Let us work through a set of 10 crystals that contain germanium. Their band gaps were calculated with VASP at the rSCAN level and are listed below. Before these calculations, the crystal structures had been relaxed with rev-vdW-DF2. Unlike the other columns, the mean atomic mass was not calculated with the method above but worked out from the formula.

\begin{tabular}{lrr}
\hline
crystal & band gap (eV) & mean atomic mass (u) \\
\hline
Si7Ge3C4 (R3m) & 0.0 & 33.04 \\
Si3GeSn2C4 (P3m1) & 0.0 & 44.23 \\
Si3GePb2C4 (P3m1) & 0.0 & 61.93 \\
Ge7SnSe6S2 (Pm) & 0.8 & 72.82 \\
AlGe2SbSe5 (P3m1) & 0.3 & 76.54 \\
GeSb2Se4 (R3m) & 0.4 & 90.29 \\
Ta5Ge3Sn3C5 (P3m1) & 0.0 & 96.18 \\
GeBiSbSe4 (R3m) & 0.5 & 102.75 \\
ScGeSbTe4 (R3m) & 0.2 & 107.11 \\
GaGe2SbTe5 (P3m1) & 0.0 & 108.30 \\
\hline
\end{tabular}

The mean atomic mass and the band gap do not seem to follow each other here in any clear way. The 4 crystals that contain selenium have a mean band gap of 0.5 eV. For the others, the mean is 0.0 eV.